A table of work function and surface energy for films with (110) faces

Below are 11 films with (110) faces with their work function and surface energy, calculated with LDA using Quantum ESPRESSO 7.5.

| crystal | crystal structure | film | work function (eV) | surface energy (J/m²) |
|---|---|---|---|---|
| HfC(110) | rock salt | 6.5 Å | 3.62 | 3.989 |
| WMo4(110) | I4/m | 9.9 Å | 4.17 | 3.601 |
| NbMo(110) | I4_1/amd | 4.5 Å | 4.61 | 2.917 |
| Mo(110) | bcc | 4.4 Å | 4.67 | 3.152 |
| Fe2CoNiB2(110) | Fmm2 | 3.5 Å | 4.87 | 3.052 |
| AlNi(110) | CsCl type | 12.0 Å | 4.97 | 1.873 |
| Al2CuRu(110) | P4/mmm | 4.3 Å | 4.98 | 2.015 |
| MnRh(110) | CsCl type | 16.7 Å | 4.99 | 2.466 |
| TiNbGa2(110) | Pmmm | 4.5 Å | 5.12 | 1.863 |
| Fe2CoCu(110) | Pmmm | 8.0 Å | 5.37 | 2.624 |
| CuAsN2(110) | I-42d | 8.0 Å | 5.41 | 1.115 |

On the whole, the work function drops as the surface energy rises, though not in every case. Fe2CoCu(110) and AlNi(110) run the other way. The surface energy of Fe2CoCu(110), at 2.624 J/m², is higher than the 1.873 J/m² of AlNi(110), yet the work function of Fe2CoCu(110) is larger, at 5.37 eV against 4.97 eV. The highest surface energy belongs to HfC(110) (3.989 J/m²), the lowest surface energy to CuAsN2(110) (1.115 J/m²).